For 9 crystals that contain iron, the table gives the net spin moments per atom as we calculate them with r2SCAN, using VASP. These calculations start from structures that we relax beforehand with PBEsol. We take the mean atomic mass from the formula, not from the calculations.

```
crystal	net moment per atom (μB)	mean atomic mass (u)
GaFe2AgTe4 (Fmm2)	1.0	99.96
TaMnFe (Amm2)	1.1	97.24
MnFe2Ni6Pt3 (Pmm2)	1.3	92.00
Fe5Ni4Pt3 (Pm)	1.6	91.60
Fe2PbS3 (Cmcm)	0.8	69.18
GaFe3 (P6_3/mmc)	1.8	59.31
Y2Fe17C3 (R-3m)	1.8	52.87
LiFeNi3AgO8 (R3m)	0.2	33.91
LiFeO2 (C2/m)	0.0	23.70
```

Sorting by mean atomic mass leaves the net spin moment per atom without a clear pattern.